Density of states near the Fermi level and Fermi velocity across crystals of space group P-6m2 that contain carbon

We look at 17 crystals of space group P-6m2 that contain carbon. Their density of states near the Fermi level and Fermi velocity were calculated with r2SCAN. The code was VASP. The mean atomic mass is not a calculated result. It follows from the formula.

```
crystal,DOS within 0.2 eV of the Fermi level (states/eV per atom),mean atomic mass (u),mean Fermi velocity (×10⁵ m/s)
TaVPC,0.56,69,3.8
HfNbC2,0.50,74,4.4
CrBC,0.64,25,3.6
HfTaC2,0.26,96,6.6
VBC,0.53,25,4.1
WBC,0.45,69,5.8
TaVCN,0.52,64,4.6
GaBC,0.25,31,7.8
TaVCO,0.64,65,3.1
AlBC,0.16,17,10.8
TaMoC2,0.50,75,3.7
Ti2CN,0.36,30,4.6
WMoC2,0.17,76,5.5
NbVCN,0.51,42,4.7
TiNbCN,0.45,42,5.3
HfWC2,0.30,97,7.4
HfNbCN,0.40,74,6.0
```

The Fermi velocity ranges from 3.1 ×10⁵ m/s for TaVCO to 10.8 ×10⁵ m/s for AlBC. Density of states near the Fermi level and Fermi velocity tend to move in opposite directions. Where the density of states near the Fermi level is higher, the Fermi velocity is usually lower. Compare HfWC2 with WMoC2. HfWC2 has the higher density of states near the Fermi level: 0.30 states/eV per atom against 0.17 states/eV per atom. Its Fermi velocity is higher, though: 7.4 ×10⁵ m/s against 5.5 ×10⁵ m/s. WBC versus Ti2CN is likewise an exception. Density of states near the Fermi level: 0.45 states/eV per atom for WBC, 0.36 states/eV per atom for Ti2CN. So WBC has the higher density of states near the Fermi level. Fermi velocity: 5.8 ×10⁵ m/s for WBC, 4.6 ×10⁵ m/s for Ti2CN. So its Fermi velocity is higher.

These calculations do not show whether all of these crystals can be made. Some exist only on paper.